Below are 9 films with (001) faces with their electron affinity and band gap, all computed with PBEsol+D3(BJ) using GPAW. All crystal structures had been relaxed with PBE before these calculations.

\begin{tabular}{lrrrr}
\hline
crystal & crystal structure & film & electron affinity (eV) & band gap (eV) \\
\hline
MgO(001) & rock salt & 17.0 Å & 1.635 & 3.7 \\
MgSiO3(001) & C2/c & 5.0 Å & 2.622 & 3.1 \\
CaO(001) & rock salt & 19.4 Å & 1.076 & 3.1 \\
CsI3(001) & Pnma & 15.7 Å & 4.181 & 1.9 \\
Mg2ZnSnO4(001) & – & 9 Å, Sn at the surface & 2.770 & 1.8 \\
KNaTe(001) & Pnma & 18.7 Å & 1.786 & 1.8 \\
MgZnO2(001) & – & 9 Å, Zn at the surface & 3.402 & 1.3 \\
Sn(001) & diamond & 10.0 Å, H-capped & 4.468 & 0.4 \\
SnSe2(001) & Fd-3m & 11.1 Å & 5.288 & 0.2 \\
\hline
\end{tabular}

No crystal in the table exceeds MgO(001) in band gap (3.7 eV), and none falls below SnSe2(001) (0.2 eV). Crystals with a larger electron affinity tend to have a smaller band gap. The tendency fails for CsI3(001) compared with Mg2ZnSnO4(001). Its electron affinity is larger (4.181 eV against 2.770 eV), but its band gap is larger (1.9 eV against 1.8 eV). Crystals that contain tin (3 in the table) average 0.8 eV in band gap, while the others average 2.5 eV.